Calculated elastic constant C13, Young's modulus and density for crystals of three elements

Here are 14 crystals of three elements with their elastic constant C13, Young's modulus and density, calculated with SevenNet-0 using SevenNet 0.13.0.

| crystal | structure | C13 (GPa) | Young's modulus (GPa) | density (g/cm³) |
|---|---|---|---|---|
| CsMgBr3 | R-3m | 8.4 | 19.1 | 3.894 |
| HgCdSe2 | P3m1 | 32.2 | 29.2 | 6.418 |
| AlAuS2 | P6_3/mmc | 33.3 | 66.2 | 5.946 |
| GaInAs2 | I-42d | 37.2 | 54.4 | 5.220 |
| CuInS2 | P6_3/mmc | 42.5 | 36.2 | 4.302 |
| Al2SbAs | P-4m2 | 46.3 | 58.0 | 3.919 |
| NiRuSn8 | I-4c2 | 51.3 | 35.9 | 7.908 |
| MnNi2Sb | P6_3/mmc | 95.7 | 14.6 | 8.282 |
| NbVZn6 | P4/mmm | 98.5 | 88.7 | 7.486 |
| Y3GaN4 | R-3m | 102.4 | 120.7 | 6.018 |
| Hf2PC | P-3m1 | 129.1 | 192.1 | 10.877 |
| ScTaC2 | R-3m | 178.6 | 313.5 | 8.606 |
| TaNbCo6 | P4/mmm | 197.0 | 170.5 | 10.764 |
| Hf3WC4 | R-3m | 208.5 | 308.0 | 13.322 |

Where the density is higher, the elastic constant C13 tends to be higher too. HgCdSe2 and Al2SbAs go the other way. The density is 6.418 g/cm³ for HgCdSe2 and 3.919 g/cm³ for Al2SbAs, so higher for HgCdSe2, but the elastic constant C13 of HgCdSe2 is lower, 32.2 GPa against 46.3 GPa. A mean density of 10.935 g/cm³ holds for the 3 crystals that contain carbon, compared with 6.378 g/cm³ for the others.